Formation energy and mean nearest-neighbour distance across a set of crystals of space group Imm2

In UPET 0.3.1, with PET-OMat-S, the formation energy and mean nearest-neighbour distance were calculated for 11 crystals of space group Imm2, and the table reports the results.

| crystal | formation energy (eV/atom) | mean nearest-neighbour distance (Å) |
|---|---|---|
| Mg2ZnCd4HgTe8 | -0.5242 | 2.794 |
| CoNiCu | 0.0854 | 2.486 |
| AlIn2As3 | -0.3089 | 2.547 |
| GeSb2Te3Se | -0.0684 | 2.791 |
| Al2GaIn2P5 | -0.4197 | 2.419 |
| GeSb2Te2S2 | -0.0651 | 2.612 |
| Zn5Te4Se | -0.5143 | 2.604 |
| Nb3VN4 | -1.1199 | 2.174 |
| Si5Ge4C | 0.1446 | 2.219 |
| TiTa2W2C5 | -0.3714 | 2.187 |
| Fe2CoNi | 0.0408 | 2.482 |

At 0.1446 eV/atom, the formation energy of Si5Ge4C is the highest in the set. That of Nb3VN4, -1.1199 eV/atom, is the lowest. For these crystals, knowing the formation energy says little about the mean nearest-neighbour distance. Of the entries, 3 contain germanium, and their mean formation energy is 0.0037 eV/atom, compared with -0.3915 eV/atom for the remaining crystals.

Some of these crystals exist only on paper, and calculations like these do not tell whether all of them can be made.